**Formation energy and band gap of crystals of space group C2/m**

This table reports the formation energy and band gap of 8 crystals of space group C2/m, calculated with PBE using GPAW 26.7.0. Unlike the other columns, the mean atomic mass comes from the formula alone, not from the calculations. Compared with measurement, band gaps from PBE are usually too small.

```
crystal,formation energy (eV/atom),mean atomic mass (u),band gap (eV)
FeWB8,-0.11,32.62,0.0
W6C5,0.07,105.74,0.0
Mg5ZnSi2O10,-2.54,22.39,3.1
WMoO6,-1.98,46.97,0.3
MnNi2Pt,-0.10,91.85,0.0
Ir2B3,-0.08,83.37,0.0
NbNO,-1.74,40.97,1.6
Mn4HgO8,-1.45,42.18,0.2
```

Moving to entries with a larger band gap, one usually finds that the formation energy is lower. Compared with WMoO6, NbNO has a larger band gap (1.6 eV vs. 0.3 eV) and still a higher formation energy (−1.74 eV/atom vs. −1.98 eV/atom), contrary to the trend. The 4 crystals that contain oxygen have a mean band gap of 1.3 eV, compared with 0.0 eV for the rest.